Results on maximum zone-centre phonon frequency without LO shift, elastic constant C33 and elastic constant C11 for crystals that contain silicon

The table below lists maximum zone-centre phonon frequency without LO shift, elastic constant C33 and elastic constant C11 for 7 crystals that contain silicon, all calculated at the MACE-MPA-0 level with MACE.

```
crystal	structure	max. phonon at Γ, no LO shift (cm⁻¹)	C33 (GPa)	C11 (GPa)
Pd4Si3Ge	R3	229.93	140.99	163
CoPtSi4	I4_1/amd	365.31	185.53	191
Mn2Co2SiGe	P-6m2	356.35	200.45	328
CoPdPt2Si8	R-3m	353.51	223.54	164
Co3Pd2Si10	C2/m	361.80	245.14	238
HfV2SiC2	P3m1	578.71	282.35	287
HfCo6Si6	P6/mmm	436.00	464.64	339
```

Ranked by elastic constant C33, HfCo6Si6 stands at the top with 464.64 GPa and Pd4Si3Ge at the bottom with 140.99 GPa. Where the elastic constant C33 is higher, the elastic constant C11 is usually higher too. Against this trend, Co3Pd2Si10 has a higher elastic constant C33 than Mn2Co2SiGe (245.14 GPa and 200.45 GPa), but its elastic constant C11 of 238 GPa is lower than the 328 GPa of Mn2Co2SiGe. From calculations of this kind alone, it cannot be said whether every one of these crystals can be made. Some exist only on paper.